Table of computed mean nearest-neighbour distance, Fermi velocity and density of states near the Fermi level for crystals of two elements

Below we give the mean nearest-neighbour distance, Fermi velocity and density of states near the Fermi level for 9 crystals of two elements, as calculated with AM05 in SIESTA 5.4.2. We obtain the mean atomic mass from the chemical formula, not from the calculations.

| crystal | structure | mean nearest-neighbour distance (Å) | mean Fermi velocity (×10⁵ m/s) | mean atomic mass (u) | DOS within 0.2 eV of the Fermi level (states/eV per atom) |
|---|---|---|---|---|---|
| VZn3 | Cu3Au type | 2.647 | 3.859 | 61.77 | 0.45 |
| HfSi2 | fluorite | 2.673 | 5.278 | 78.22 | 0.74 |
| SrCd | CsCl type | 3.445 | 6.041 | 100.02 | 0.65 |
| LiTl | Fd-3m | 3.061 | 6.249 | 105.66 | 0.35 |
| NbMo2 | Fmmm | 2.705 | 7.855 | 94.94 | 0.53 |
| WSi2 | P6/mmm | 2.513 | 8.267 | 80.00 | 0.42 |
| LiAu3 | I4/mmm | 2.793 | 11.276 | 149.46 | 0.22 |
| AuSn | NiAs type | 2.825 | 11.707 | 157.84 | 0.33 |
| GaSi | I-4m2 | 2.575 | 11.935 | 48.90 | 0.41 |

The table spans mean nearest-neighbour distance values between 2.513 Å, for WSi2, and 3.445 Å, for SrCd. The mean atomic mass and the mean nearest-neighbour distance follow a common trend: where the mean atomic mass is higher, the mean nearest-neighbour distance is usually larger too. Compared with VZn3, WSi2 has a higher mean atomic mass (80.00 u against 61.77 u), yet a smaller mean nearest-neighbour distance (2.513 Å against 2.647 Å), contrary to the trend. LiAu3 and SrCd form another exception. LiAu3 has the higher mean atomic mass (149.46 u versus 100.02 u), yet its mean nearest-neighbour distance is smaller (2.793 Å versus 3.445 Å).